The table below holds the formation energy and bulk modulus for 10 crystals of three elements. All values are computed with MACE-MPA-0 in MACE.

```
crystal           formation energy (eV/atom)  bulk modulus (GPa)
Cu3Ag3Sn2 (Pm)                         0.053               81.09
Co2BrN (P3m1)                          0.100               57.07
Ba3Ca3Hg4 (Amm2)                      −0.426               21.77
Zr3NbO8 (Pmmm)                        −3.201              240.50
Al3AsP2 (Imm2)                        −0.585               93.55
GeSn2Pb2 (R3m)                         0.168               32.37
CuAu3Sn4 (P-3m1)                      −0.151               71.29
ZnSnAs2 (I-42d)                       −0.199               59.69
TaNbP2 (C2/m)                         −0.621              147.29
Al3Rh2Ru (P-3m1)                      −0.989              209.82
```

I find the highest formation energy for GeSn2Pb2 (0.168 eV/atom) and the lowest formation energy for Zr3NbO8 (−3.201 eV/atom). On the whole, a higher bulk modulus goes with a lower formation energy in this table. Cu3Ag3Sn2 has a higher bulk modulus than Ba3Ca3Hg4 (81.09 GPa against 21.77 GPa), yet its formation energy is higher (0.053 eV/atom against −0.426 eV/atom). I split the table into the 4 crystals that contain tin and the others. The mean formation energy is −0.032 eV/atom for the first group and −0.954 eV/atom for the second.